**Properties of crystals of space group C2/c: density and mean nearest-neighbour distance**

The following entries cover 13 crystals of space group C2/c. Their density and mean nearest-neighbour distance are calculated values, obtained with PET-MAD-S 1.6 in UPET. Unlike the other columns, the mean atomic mass comes from the formula rather than from the calculations.

```
crystal   density (g/cm³)  mean nearest-neighbour distance (Å)  mean atomic mass (u)
PtRu2              15.664                                2.682                   132
ZrTa2C3            11.552                                2.242                    82
Ag2PbO2             8.551                                2.126                    91
Pb3TeSe2            7.974                                3.095                   151
AlCuW2O8            7.793                                1.863                    49
AlAgW2O8            7.788                                1.872                    53
TiNb2N3             7.371                                2.136                    46
TiGa2O5             5.480                                1.911                    33
Sc3InN4             5.447                                2.234                    38
CaGa4O7             4.402                                1.867                    36
SiGe2               4.385                                2.391                    58
BaS2                3.742                                2.466                    67
Na4B2O5             2.622                                1.714                    18
```

Crystals with a higher mean atomic mass tend to have a higher density as well, although the relation is not strict. One exception is BaS2: its mean atomic mass of 67 u is higher than the 46 u of TiNb2N3, but its density, 3.742 g/cm³, is lower than that of TiNb2N3, 7.371 g/cm³. The atoms of BaS2 are heavier than those of TiNb2N3, yet BaS2 is less dense. The explanation is the volume per atom, 29.80 Å³ for BaS2 and 10.35 Å³ for TiNb2N3. Density being mean atomic mass divided by volume per atom, the additional room outweighs the heavier atoms. A further exception is found in SiGe2 and TiGa2O5. Although the mean atomic mass of SiGe2 is higher, at 58 u compared with 33 u, its density (4.385 g/cm³) is lower than that of TiGa2O5 (5.480 g/cm³). The lower density of SiGe2 compared with TiGa2O5, despite its heavier atoms, follows from its larger volume per atom: 21.88 Å³ as opposed to 10.13 Å³. Since density is mean atomic mass over volume per atom, the extra volume more than offsets the greater mass. Of the crystals listed, PtRu2 has the highest density, at 15.664 g/cm³, and Na4B2O5 the lowest, at 2.622 g/cm³.